Calculated minimum direct gaps of crystals of space group P-4m2

We calculate the minimum direct gaps of 8 crystals of space group P-4m2 with WC, using FLEUR, and collect the results in the table below. You start from structures that were already relaxed with HSE06. Unlike the other columns, the mean atomic mass comes from the chemical formula, not from a calculation.

| crystal | mean atomic mass (u) | minimum direct gap (eV) |
|---|---|---|
| MgCdTe2 | 97.98 | 1.326 |
| MgCdSe2 | 73.66 | 1.335 |
| Ga3CuP2Se2 | 61.58 | 0.329 |
| MgCdS2 | 50.21 | 1.939 |
| Ga3CuP2Te2 | 73.73 | 0.222 |
| Zn2SeO | 56.43 | 0.274 |
| HgPbS2 | 117.98 | 0.931 |
| Ga3CuP2S2 | 49.85 | 0.585 |

The mean atomic mass and the minimum direct gap show no clear relation in this table.